**Calculated mean nearest-neighbour distance and transverse speed of sound of crystals of space group Cm**

Calculations with MACE-MPA-0+D3(BJ) in MACE provide the mean nearest-neighbour distance and transverse speed of sound of the 15 crystals of space group Cm gathered in the table below. Unlike the other columns, the mean atomic mass requires no calculation of this kind, since it is fixed by the formula alone.

```
crystal	mean nearest-neighbour distance (Å)	transverse speed of sound (km/s)	mean atomic mass (u)
AlGa3In2Sb6	2.6769	2.1	100
Li4Sn2S5O	2.2396	2.3	37
Ga3InO6	1.8879	2.9	42
Sc2GaInO6	1.9530	3.0	37
GePbN2O	1.9027	1.7	65
Mg2ZrHfTi2O10	1.9628	3.7	36
LuAl2InO6	1.8469	3.3	44
ZrTi5N4O6	1.9635	4.1	30
GaIn4Sb2As3	2.6159	1.9	100
In3AsPN	2.3163	2.1	77
Zn3Cd5S8	2.4085	2.0	63
In3Sb3Te4SeS4	2.7475	1.4	95
CdHgS2	2.5496	1.4	94
GdGa3O6	1.9105	2.6	46
Cd4TeSe2S	2.6324	1.5	96
```

Comparing the mean atomic mass with the transverse speed of sound, one finds that a higher mean atomic mass goes with a lower transverse speed of sound in most of the table. A departure from this tendency is seen for AlGa3In2Sb6 and GePbN2O. Of the two, AlGa3In2Sb6 has the higher mean atomic mass, 100 u compared with 65 u, whereas its transverse speed of sound, 2.1 km/s, is higher than the 1.7 km/s of GePbN2O. The 8 crystals that contain oxygen have a mean transverse speed of sound of 2.9 km/s, whereas the others average 1.8 km/s.